**The densities of states near the Fermi level of crystals of two elements compared**

Here we look at 8 crystals of two elements. Their densities of states near the Fermi level, given in the table, come from calculations with revPBE carried out in Quantum ESPRESSO 7.5. Before these calculations, the structures were relaxed with PBEsol, a different method. The mean atomic mass in the table is not a result of the calculations but follows directly from the formula.

| crystal | structure | mean atomic mass (u) | DOS within 0.2 eV of the Fermi level (states/eV per atom) |
|---|---|---|---|
| VO2 | rutile | 28 | 0.479 |
| VC | rock salt | 31 | 0.548 |
| WB2 | R-3m | 68 | 0.297 |
| CuSn | NiAs type | 91 | 0.312 |
| InSn | NiAs type | 117 | 0.524 |
| ReMo2 | Fmmm | 126 | 0.876 |
| Hf2V | P-6m2 | 136 | 1.002 |
| Pt3Rh | Cmmm | 172 | 1.820 |

As a rule, though not without exceptions, a higher mean atomic mass goes together with a higher density of states near the Fermi level in this table. WB2 and VO2 go against this tendency. WB2 has the higher mean atomic mass (68 u against 28 u), yet its density of states near the Fermi level is lower: 0.297 states/eV per atom against 0.479 states/eV per atom. Of all the crystals in the table, Pt3Rh has the highest density of states near the Fermi level, 1.820 states/eV per atom, and WB2 the lowest, 0.297 states/eV per atom.